**Values of minimum optical phonon frequency, effective hole mass and electronic permittivity in crystals of four elements**

The minimum optical phonon frequency, effective hole mass and electronic permittivity of 9 crystals of four elements are given in the table. All of them were obtained from calculations with PBE in VASP.

| crystal | min. optical phonon at Γ (cm⁻¹) | hole mass (mₑ) | electronic relative permittivity |
|---|---|---|---|
| TaAg2SbO6 (R-3) | 71.41 | 1.9 | 5.9 |
| Sr2HfTiO6 (Amm2) | 73.87 | 1.4 | 4.8 |
| ScInSi2O7 (C2) | 126.45 | 2.4 | 3.5 |
| TiSnPb2O6 (R3m) | -90.13 | 0.9 | 6.6 |
| YSc2GaN4 (R3m) | 83.98 | 0.6 | 10.3 |
| Mg4TeSeS2 (P3m1) | 37.69 | 0.5 | 4.7 |
| CaZn6CdS8 (P-42m) | 62.20 | 0.5 | 5.7 |
| RbLi6BiO6 (R-3m) | 80.41 | 1.7 | 3.9 |
| Zr2HfSiO8 (I-4) | 97.85 | 2.2 | 4.9 |

Averaged over the 6 crystals that contain oxygen, the effective hole mass is 1.8 mₑ. For the remaining crystals the mean is 0.5 mₑ. As a rough guide, the crystals whose effective hole mass is larger are mostly also the ones whose minimum optical phonon frequency is higher. The tendency does not hold for TaAg2SbO6 and YSc2GaN4. Although TaAg2SbO6 has a larger effective hole mass (1.9 mₑ against 0.6 mₑ), its minimum optical phonon frequency (71.41 cm⁻¹) is lower than that of YSc2GaN4 (83.98 cm⁻¹). One point about the table: the negative entries are imaginary frequencies, written with a minus sign. If any are present, the structure is not stable in its current form.